## Point defects in crystals that contain arsenic: maximum gap near the Fermi level, maximum shift of a host atom and outward shift of the neighbours

Listed below are 12 point defects in crystals that contain arsenic. For each, the maximum gap near the Fermi level, maximum shift of a host atom and outward shift of the neighbours were calculated with r2SCAN, using VASP.

```
crystal	crystal structure	defect	max. gap near the Fermi level (eV)	max. shift of a host atom (Å)	mean outward shift of neighbours (Å)
BAsO4	I-4	B-on-As antisite, cell of 30 atoms	3.85	0.321	-0.26
Al3In2As4P	Imm2	As vacancy (site 2 of 4), cell of 29 atoms	0.92	0.548	-0.23
MgSiAs2O8	Amm2	As vacancy (site 1 of 2), cell of 23 atoms	1.33	0.701	-0.12
NaZnAs	P4/nmm	Na vacancy, cell of 23 atoms	0.96	0.100	-0.05
Cd2AsP3	C2	P-on-Cd antisite, cell of 24 atoms	0.36	0.272	-0.04
Tl3AsSe3	R3m	As-on-Se antisite, cell of 28 atoms	0.40	0.096	-0.01
Al2GaSb2As	Imm2	Ga-on-As antisite, cell of 30 atoms	0.85	0.092	-0.01
AlGa2As3	I-4m2	Ga-on-Al antisite, cell of 30 atoms	1.31	0.003	0.00
AlGaSbAs	R3m	Al-on-Ga antisite, cell of 28 atoms	0.85	0.021	0.01
Al3GaSbAs3	R3m	As-on-Al antisite, cell of 32 atoms	0.36	0.195	0.12
Al3AsP2	P3m1	Al-on-P antisite (site 1 of 2), cell of 24 atoms	0.27	0.196	0.16
OsAs2	Pnnm	As vacancy, cell of 23 atoms	0.51	0.277	0.17
```

The outward shift of the neighbours ranges from −0.26 Å for the B-on-As antisite in BAsO4 to 0.17 Å for the As vacancy in OsAs2. As a rule, a larger maximum gap near the Fermi level comes with a smaller outward shift of the neighbours. The trend is clear but not strict. Against the trend, the outward shift of the neighbours of the Al-on-Ga antisite in AlGaSbAs is larger than that of the P-on-Cd antisite in Cd2AsP3, at 0.01 Å against −0.04 Å. This holds although the maximum gap near the Fermi level of the Al-on-Ga antisite in AlGaSbAs is larger, at 0.85 eV against 0.36 eV.